This table collects calculated gap between filled and empty levels, outward shift of the neighbours and defect formation energy for 13 point defects in crystals that contain oxygen. All values come from PBEsol calculations carried out in Quantum ESPRESSO.

\begin{tabular}{lrrrrr}
\hline
crystal & crystal structure & defect & gap between filled and empty levels (eV) & mean outward shift of neighbours (Å) & defect formation energy (eV) \\
\hline
LiNbO3 & R3c & Li vacancy, cell of 39 atoms & 0.0 & 0.11 & 5.2 \\
HfTiO4 & P2\_1/m & Ti vacancy, cell of 23 atoms & 0.0 & 0.20 & 14.3 \\
HfTiSi2O8 & P3 & Si vacancy (site 2 of 2), cell of 35 atoms & 2.3 & -0.44 & 13.4 \\
Li2TaNbO6 & R3 & Li-on-Ta antisite, cell of 40 atoms & 0.0 & 0.13 & 13.0 \\
SiGeO4 & C222\_1 & O vacancy (site 2 of 2), cell of 23 atoms & 4.5 & -0.28 & 4.0 \\
Ba2HfTiO6 & Amm2 & O vacancy (next to 1 Hf and 1 Ti), cell of 29 atoms & 0.0 & 0.04 & 6.2 \\
MgSb2O6 & P4\_2/mnm & Sb vacancy, cell of 35 atoms & 0.0 & 0.08 & 13.4 \\
MgAlGaO4 & Imma & Al-on-Mg antisite, cell of 28 atoms & 0.0 & -0.13 & 1.9 \\
HfTi3O8 & Immm & O vacancy (site 1 of 3), cell of 35 atoms & 0.0 & 0.28 & 5.8 \\
KCuO & I4/mmm & Cu vacancy, cell of 35 atoms & 0.0 & 0.28 & 1.2 \\
Ba2HfO4 & I4/mmm & O vacancy (next to 1 Hf), cell of 34 atoms & 0.2 & 0.10 & 6.4 \\
LaYO3 & C2/m & O vacancy (site 1 of 3), cell of 29 atoms & 0.4 & 0.02 & 6.6 \\
MgZn2O3 & P-3m1 & Zn vacancy, +3\% biaxial strain in the (0001) plane, cell of 23 atoms & 0.0 & 0.13 & 4.7 \\
\hline
\end{tabular}

The gap between filled and empty levels and the defect formation energy show no clear relation in this table. The defect formation energy is highest for the Ti vacancy in HfTiO4 and lowest for the Cu vacancy in KCuO, the two values being 14.3 eV and 1.2 eV.

The defects considered carry no charge, and their energies assume atoms are exchanged with the pure elements.